The table that follows reports the electron affinity, ionisation energy and band gap of 10 films that contain oxygen, each calculated with PBE+D3(BJ) in GPAW. Before these calculations, the structures had been relaxed with PBE.

\begin{tabular}{lrrrrr}
\hline
crystal & crystal structure & film & electron affinity (eV) & ionisation energy (eV) & band gap (eV) \\
\hline
SiGeO4(110) & C222\_1 & 5.1 Å & 4.2 & 8.407 & 4.22 \\
GeSnO4(010) & P2\_12\_12 & 7.7 Å & 6.0 & 7.171 & 1.15 \\
SnO2(101) & rutile & 10.8 Å & 6.6 & 7.048 & 0.49 \\
GeO2(001) & P4\_2/mnm & 7.3 Å & 6.6 & 7.045 & 0.44 \\
Ga2O3(0001) & R-3c & 9.1 Å & 4.2 & 6.844 & 2.63 \\
AlGaO3(100) & C2/m & 17.7 Å & 3.8 & 6.842 & 3.03 \\
Al2O3(100) & C2/m & 17.4 Å & 2.5 & 6.830 & 4.28 \\
BAsO4(100) & I-4 & 4.6 Å & 3.6 & 6.401 & 2.77 \\
SiGeN2O(010) & Cc & 5.7 Å & 4.1 & 6.155 & 2.08 \\
ZnCdO2(11-20) & P3m1 & 5.2 Å & 4.7 & 5.821 & 1.13 \\
\hline
\end{tabular}

Crystals with a larger electron affinity tend to have a smaller band gap. An exception is SiGeO4(110): its electron affinity is larger than that of BAsO4(100) (4.2 eV against 3.6 eV), yet its band gap is larger (4.22 eV against 2.77 eV).